### Computed density, minimum direct gap and mean nearest-neighbour distance for crystals of space group P6_3/mmc

We calculate density, minimum direct gap and mean nearest-neighbour distance for 18 crystals of space group P6_3/mmc with vdW-DF-C09, running SIESTA, and list the results below. The mean atomic mass is not a calculated result. It follows directly from the formula.

```
crystal  density (g/cm³)  minimum direct gap (eV)  mean atomic mass (u)  mean nearest-neighbour distance (Å)
LiGaO2             4.069                      2.7                  27.2                                1.846
MoTe2              7.671                      1.0                 117.0                                2.741
InS                4.656                      0.7                  73.4                                2.548
WS2                7.869                      1.9                  82.7                                2.416
WTe2               9.671                      1.0                 146.3                                2.746
YAlO3              4.598                      3.9                  32.8                                1.943
GaSe               5.054                      0.8                  74.3                                2.467
AlCuS2             3.466                      1.6                  38.7                                2.217
BN                 2.404                      3.1                  12.4                                1.458
LiAlO2             2.736                      3.7                  16.5                                1.818
WSe2               9.307                      1.6                 113.9                                2.556
MoS2               5.120                      1.7                  53.4                                2.408
C                  3.462                      5.3                  12.0                                1.550
Si                 2.263                      1.2                  28.1                                2.371
Li3Bi              4.488                      0.8                  57.4                                2.777
LiScO2             2.788                      3.7                  21.0                                1.871
LiInO2             4.596                      1.8                  38.4                                1.906
GaS                3.920                      1.6                  50.9                                2.359
```

- The minimum direct gap and the mean nearest-neighbour distance tend to move in opposite directions: a larger minimum direct gap usually comes with a smaller mean nearest-neighbour distance.
- WS2 and AlCuS2 do not fit the tendency. With the larger minimum direct gap (1.9 eV against 1.6 eV), WS2 still has the larger mean nearest-neighbour distance (2.416 Å against 2.217 Å).
- Among these crystals, 5 contain oxygen. Their minimum direct gap averages 3.2 eV, while the rest average 1.7 eV.
- C has the largest minimum direct gap in the table, at 5.3 eV, and InS the smallest, at 0.7 eV.